Using BLYP in VASP 6.6.1, we calculated the maximum atomic spin moments of 14 crystals that contain manganese, and the results are collected in the table below. Before any of these values were calculated, the structures were relaxed using PBEsol. The mean atomic mass in the table is not a calculated result, but follows directly from each formula.

```
crystal	structure	mean atomic mass (u)	max. spin moment of an atom (μB)
Ti2MnO4	spinel	30.7	4.05
MnZn3Te3Se	Amm2	89.1	4.19
Mn3Sn	P6_3/mmc	70.9	1.63
MnCoF6	R-3	28.5	2.69
MnBO3	R-3	22.7	4.14
MnFeNi3Pd3	Pmmm	75.8	3.65
TiMnF6	R-3	27.1	4.47
MnFeNi5Ir	Pmm2	74.6	2.97
MnSeO4	Cmcm	33.0	4.43
Sr2MnGeO6	P-3m1	39.9	2.64
MnZnAs	P4/nmm	65.1	2.86
MnFeNi5Ru	Pmm2	63.2	2.77
Mn2Fe3Co3	Pmma	56.8	2.40
LiMnAs	P4/nmm	45.6	3.40
```

There is no obvious pattern linking the maximum atomic spin moment to the mean atomic mass in this set. The maximum atomic spin moment spans the range from 1.63 μB for Mn3Sn to 4.47 μB for TiMnF6. MnZn3Te3Se (4.19 μB) and MnBO3 (4.14 μB) are a near match in maximum atomic spin moment. In mean atomic mass, however, they stand well apart, at 89.1 u and 22.7 u.